Calculated volume per atom, degree of spin polarisation near the Fermi level and formation energy for crystals that contain gold

Volume per atom, degree of spin polarisation near the Fermi level and formation energy of 10 crystals that contain gold, from PBEsol calculations in VASP. Mean atomic mass comes from the formula alone.

| crystal | structure | volume per atom (Å³) | degree of spin polarisation (%) | formation energy (eV/atom) | mean atomic mass (u) |
|---|---|---|---|---|---|
| CoAu | R-3m | 14.0 | 77 | 0.33 | 128 |
| Ni2AgAu | P2/m | 13.7 | 60 | 0.20 | 106 |
| Co3Au3Sn2 | Amm2 | 16.1 | 65 | 0.16 | 126 |
| FeCoAu | Pmm2 | 13.1 | 68 | 0.15 | 104 |
| Ni3Au | Imm2 | 12.2 | 76 | 0.15 | 93 |
| Mn2CoAuGe2 | P-6m2 | 13.7 | 17 | 0.04 | 85 |
| Mn2Au3Rh3 | P-4m2 | 14.7 | 35 | -0.02 | 126 |
| Zn2CoAu | P4/mmm | 13.3 | 14 | -0.10 | 97 |
| SmYAu2Bi4 | P4mm | 25.6 | 60 | -0.59 | 184 |
| Gd2AuSn4 | P-4m2 | 25.5 | 21 | -0.60 | 141 |

CoAu tops the table in degree of spin polarisation near the Fermi level with 77 %, and Zn2CoAu comes last with 14 %. Where degree of spin polarisation near the Fermi level is higher, formation energy is mostly higher as well. Against the trend, SmYAu2Bi4 has a higher degree of spin polarisation near the Fermi level than Mn2CoAuGe2, 60 % against 17 %, while its formation energy of -0.59 eV/atom is lower than the 0.04 eV/atom of Mn2CoAuGe2.